The following table gives the calculated elastic constant C13, Young's modulus, lattice parameter c and elastic constant C12 for each of 8 crystals with the wurtzite structure. All values were obtained with PBE in Quantum ESPRESSO.

\begin{tabular}{lrrrr}
\hline
crystal & C13 (GPa) & Young's modulus (GPa) & c (Å) & C12 (GPa) \\
\hline
InN & 72.5 & 139.37 & 5.7782 & 89.7 \\
SiGe & 23.6 & 133.78 & 6.5120 & 39.4 \\
ZnO & 95.3 & 110.28 & 5.2929 & 109.1 \\
InP & 30.9 & 79.06 & 6.8959 & 42.5 \\
ZnSe & 31.3 & 68.84 & 6.6421 & 42.7 \\
GaSb & 19.5 & 68.52 & 7.2122 & 28.3 \\
InAs & 25.5 & 62.68 & 7.1581 & 35.8 \\
HgSe & 28.2 & 36.16 & 7.2458 & 37.0 \\
\hline
\end{tabular}

In most cases, the crystals whose Young's modulus is higher are those whose lattice parameter c is smaller. The tendency does not hold in every case. Compare InN and ZnO: the former has the higher Young's modulus (139.37 GPa against 110.28 GPa), but its lattice parameter c is larger (5.7782 Å against 5.2929 Å). Of the crystals in the table, HgSe has the largest lattice parameter c, at 7.2458 Å, and ZnO the smallest, at 5.2929 Å.